The values in the table come from PBEsol calculations in the unnamed plane-wave code and give the distance to the site's neighbours, substitution energy and change in volume per atom of 19 mercury-doped crystals.

| crystal | crystal structure | defect | mean distance to neighbours (Å) | substitution energy (eV) | change in volume (%) |
|---|---|---|---|---|---|
| MgAlInO4 | R3m | Hg-doped, cell of 28 atoms | 2.1450 | 8.063 | 4.35 |
| Ga4FeCo3 | P4/mmm | Hg-doped, cell of 32 atoms | 2.6370 | 2.217 | 3.37 |
| Cu3AsS4 | Pmn2_1 | Hg-doped, cell of 32 atoms | 2.5332 | 0.880 | 3.29 |
| CaCuP | P6_3/mmc | Hg-doped, cell of 24 atoms | 2.4760 | 1.329 | 3.15 |
| Al2GaCo3 | P4/mmm | Hg-doped, cell of 24 atoms | 2.5577 | 2.139 | 2.64 |
| Al2Ga4As5N | Pm | Hg-doped, cell of 24 atoms | 2.5425 | 1.540 | 1.33 |
| TiAl2 | I4_1/amd | Hg-doped, cell of 24 atoms | 2.8380 | 0.615 | 1.24 |
| AlGaInP3 | P3m1 | Hg-doped, cell of 24 atoms | 2.5119 | 2.030 | 1.19 |
| InAgS2 | Fdd2 | Hg-doped, −1% biaxial strain in the (110) plane, cell of 32 atoms | 2.5745 | 0.729 | 1.15 |
| ZnSiP2 | I-42d | Hg-doped, cell of 40 atoms | 2.4884 | 0.935 | 1.10 |
| TaNbAl6 | C2/m | Hg-doped, cell of 48 atoms | 2.8561 | 1.201 | 0.94 |
| Al5Mo | R-3c | Hg-doped, cell of 48 atoms | 2.8380 | 0.914 | 0.91 |
| Ba3Zn2Au2P4 | P-3m1 | Hg-doped, cell of 44 atoms | 2.6440 | 0.465 | 0.67 |
| In2Pt | antifluorite | Hg-doped, cell of 24 atoms | 2.8053 | 0.627 | 0.07 |
| CdTe | wurtzite | Hg-doped, cell of 36 atoms | 2.8187 | 0.509 | 0.05 |
| GaInCuAgSe4 | I-4 | Hg-doped, cell of 32 atoms | 2.6427 | 1.088 | −0.25 |
| Sc6InCd | P-6m2 | Hg-doped, cell of 48 atoms | 3.1281 | 0.157 | −0.30 |
| Sr2InPd2 | C2/c | Hg-doped, cell of 30 atoms | 2.8131 | 0.175 | −0.34 |
| GaInSb2 | Cm | Hg-doped, cell of 24 atoms | 2.7602 | 0.557 | −0.56 |

In most cases, a crystal with a higher substitution energy also has a larger change in volume per atom. An exception is Hg-doped GaInCuAgSe4: its substitution energy of 1.088 eV is higher than that of Hg-doped TiAl2 (0.615 eV), while its change in volume per atom of −0.25 % is smaller than that of Hg-doped TiAl2 (1.24 %). Hg-doped AlGaInP3 and Hg-doped Cu3AsS4 form a further exception: Hg-doped AlGaInP3 has the higher substitution energy (2.030 eV against 0.880 eV), yet its change in volume per atom of 1.19 % is smaller than the 3.29 % of Hg-doped Cu3AsS4. Of the crystals in the table, 7 contain aluminium. Their mean substitution energy is 2.357 eV, that of the others 0.806 eV. All defects here carry no charge. Their energies assume exchange of atoms with the pure elements.